Distance to the site's neighbours and change in volume per atom of zinc-doped crystals

Below are 16 zinc-doped crystals with their distance to the site's neighbours and change in volume per atom, all computed at the PBEsol level using VASP.

```
crystal     crystal structure                      defect  mean distance to neighbours (Å)  change in volume (%)
Al6Ag                    C2/m  Zn-doped, cell of 28 atoms                           2.8308                −0.710
Hf8Al3Ge                 P422  Zn-doped, cell of 24 atoms                           2.7816                −0.469
Pt                        fcc  Zn-doped, cell of 27 atoms                           2.7371                −0.461
NiRuSi2                  P2_1  Zn-doped, cell of 32 atoms                           2.6471                 0.660
GaInSb2                   R3m  Zn-doped, cell of 28 atoms                           2.6391                −1.166
AlGa3Sb4                  R3m  Zn-doped, cell of 32 atoms                           2.5983                −0.576
Al2GaBSb4                P3m1  Zn-doped, cell of 32 atoms                           2.5614                −0.893
Mg2WB6                 P6/mmm  Zn-doped, cell of 36 atoms                           2.5083                −0.178
AlGaIn2As4               P3m1  Zn-doped, cell of 32 atoms                           2.4658                −0.710
Cu2HgGeS4               I-42m  Zn-doped, cell of 32 atoms                           2.3762                −1.695
YScGaN3                  P3m1  Zn-doped, cell of 24 atoms                           2.2512                 0.470
AlGaO3                     R3  Zn-doped, cell of 40 atoms                           2.1601                −0.030
NaNO3                    R-3c  Zn-doped, cell of 40 atoms                           2.1377                −3.548
CdSnO3                   C2/m  Zn-doped, cell of 30 atoms                           1.9903                −1.263
CuRhO2                   R-3m  Zn-doped, cell of 28 atoms                           1.9222                 0.838
AlBN2                     R3m  Zn-doped, cell of 28 atoms                           1.9122                 0.366
```

Of all entries, Zn-doped CuRhO2 has the largest change in volume per atom, at 0.838 %, and Zn-doped NaNO3 the smallest, at −3.548 %. For these crystals, knowing the change in volume per atom says little about the distance to the site's neighbours.